The table below gives the estimated Vickers hardness and elastic constant C12 of 15 crystals of space group P-4m2, as calculated with PBEsol in the unnamed plane-wave code.

<table>
<tr><th>crystal</th><th>estimated Vickers hardness (GPa)</th><th>C12 (GPa)</th></tr>
<tr><td>GaIn3Sb2As2</td><td>3.4</td><td>31.2</td></tr>
<tr><td>Al2AsP</td><td>6.4</td><td>33.5</td></tr>
<tr><td>In2AsN</td><td>4.5</td><td>59.4</td></tr>
<tr><td>AlGa3Sb4</td><td>4.7</td><td>20.5</td></tr>
<tr><td>Ga2AsP</td><td>7.2</td><td>26.7</td></tr>
<tr><td>SiGe3</td><td>8.0</td><td>22.7</td></tr>
<tr><td>In2SbAs</td><td>3.4</td><td>24.9</td></tr>
<tr><td>Al2GaInSb4</td><td>4.1</td><td>21.8</td></tr>
<tr><td>Ge3Sn</td><td>5.4</td><td>24.4</td></tr>
<tr><td>Al3AsP2</td><td>6.6</td><td>34.9</td></tr>
<tr><td>AlInAs2</td><td>4.9</td><td>28.9</td></tr>
<tr><td>In3AsP2</td><td>4.6</td><td>29.1</td></tr>
<tr><td>Ga3AlAs4</td><td>6.4</td><td>25.6</td></tr>
<tr><td>AlGaIn2Sb4</td><td>3.6</td><td>22.8</td></tr>
<tr><td>GaIn3As2P2</td><td>4.8</td><td>28.6</td></tr>
</table>

No clear relation between the estimated Vickers hardness and the elastic constant C12 can be seen in this table. For the 10 crystals that contain arsenic, the mean elastic constant C12 is 32.3 GPa. For the remaining ones, it is 22.4 GPa.